# Lattice parameters a for a set of crystals of space group P4/nmm that contain silicon

For this exercise we took 8 crystals of space group P4/nmm that contain silicon and calculated their lattice parameters a with PBE+D3(BJ), using GPAW. The results are in the table. Unlike the other columns, the mean atomic mass needed no calculation. We worked it out from the formula.

| crystal | a (Å) | mean atomic mass (u) |
|---|---|---|
| HfSiS | 3.5019 | 79.55 |
| ZrSiS | 3.5189 | 50.46 |
| HfSiSe | 3.5762 | 95.18 |
| ZrSiSe | 3.5879 | 66.09 |
| HfSiTe | 3.6515 | 111.39 |
| ZrSiTe | 3.6876 | 82.30 |
| SiSnTe | 3.7120 | 91.46 |
| NaAlSi | 4.0782 | 26.02 |

In this set of crystals, the mean atomic mass told us little about the lattice parameter a. We saw no clear pattern between them. The lattice parameter a was largest for NaAlSi at 4.0782 Å and smallest for HfSiS at 3.5019 Å.